Calculated density of states near the Fermi level, density and band gap of crystals that contain cadmium

Below are 9 crystals that contain cadmium with their density of states near the Fermi level, density and band gap. All values were calculated with r2SCAN using the unnamed plane-wave code.

| crystal | DOS within 0.2 eV of the Fermi level (states/eV per atom) | density (g/cm³) | band gap (eV) |
|---|---|---|---|
| ZnCd3Se4 (R-3m) | 0.21 | 6.81 | 0.00 |
| CdCu2HgS4 (P3m1) | 0.53 | 5.60 | 0.00 |
| CdSn4Te5 (I4) | 0.07 | 6.48 | 0.00 |
| Zn2CdCu (P4/mmm) | 0.18 | 8.52 | 0.00 |
| CdGeSe2 (P4/mmm) | 0.07 | 6.30 | 0.00 |
| CdPd (CsCl type) | 0.38 | 10.71 | 0.00 |
| CdSnSe2 (P4/mmm) | 0.16 | 6.47 | 0.00 |
| CdCu2SiSeO3 (Cm) | 0.13 | 5.87 | 0.00 |
| NaCd4As3 (R-3m) | 0.02 | 5.89 | 0.00 |

The density doesn't follow the density of states near the Fermi level in any obvious pattern across this table.